## Lattice parameter c and density in crystals of space group C2/m that contain sulfur

Listed are 7 crystals of space group C2/m that contain sulfur with their lattice parameter c and density, as calculated with CHGNet 0.3.0+D3(BJ) in the chgnet package.

| crystal | c (Å) | density (g/cm³) |
|---|---|---|
| W2SeS3 | 5.5070 | 8.239 |
| ZrHfS4 | 6.2359 | 4.934 |
| SnSeS | 6.5540 | 5.405 |
| ZrPtSe2S2 | 6.0472 | 6.912 |
| Al2S3 | 6.8084 | 2.731 |
| ZrHf3S8 | 6.2329 | 5.531 |
| Zr2PtSnS8 | 8.2795 | 5.011 |

Among these crystals the density is highest for W2SeS3 (8.239 g/cm³) and lowest for Al2S3 (2.731 g/cm³). Lattice parameter c and density tend to move in opposite directions, a larger lattice parameter c mostly going with a lower density. Although the lattice parameter c of SnSeS is larger than that of ZrHfS4 (6.5540 Å against 6.2359 Å), its density is higher (5.405 g/cm³ against 4.934 g/cm³). Averaged over the 3 crystals that contain selenium, the density is 6.852 g/cm³, compared with 4.552 g/cm³ for the rest.